**Density of states near the Fermi level, surface energy and work function computed for films with (100) faces**

What follows is a table of density of states near the Fermi level, surface energy and work function for 9 films with (100) faces, computed with PBE in CP2K 2026.2.

\begin{tabular}{lrrrrr}
\hline
crystal & crystal structure & film & DOS within 0.2 eV of the Fermi level (states/eV per atom) & surface energy (J/m²) & work function (eV) \\
\hline
Hf5C2N3(100) & R-3m & 11.2 Å & 0.313 & 3.424 & 4.9 \\
NiPdB(100) & Pmn2\_1 & 4.6 Å & 0.593 & 2.066 & 4.8 \\
NiAs2(100) & Pnnm & 9.3 Å & 0.360 & 1.168 & 4.7 \\
HfIrSi2(100) & Pmn2\_1 & 8.1 Å & 0.426 & 1.466 & 4.6 \\
CoRuSi2(100) & P2\_1 & 9.2 Å & 0.501 & 2.421 & 4.5 \\
ZrAl3(100) & I4/mmm & 10.0 Å & 0.444 & 1.713 & 4.5 \\
TiAl2(100) & Cmmm & 5.9 Å & 0.694 & 1.755 & 4.4 \\
TiNb(100) & Cmmm & 6.5 Å & 1.418 & 1.973 & 3.5 \\
Sr3Hg2(100) & P4/mbm & 4.6 Å & 0.730 & 0.488 & 2.7 \\
\hline
\end{tabular}

As a rough guide, the crystals whose density of states near the Fermi level is higher are mostly the ones whose work function is smaller. Compare NiPdB(100) with HfIrSi2(100): the density of states near the Fermi level is 0.593 states/eV per atom for NiPdB(100) and 0.426 states/eV per atom for HfIrSi2(100), so NiPdB(100) has the higher density of states near the Fermi level. Even so, its work function of 4.8 eV is larger than the 4.6 eV of HfIrSi2(100). The work function is largest for Hf5C2N3(100) (4.9 eV) and smallest for Sr3Hg2(100) (2.7 eV).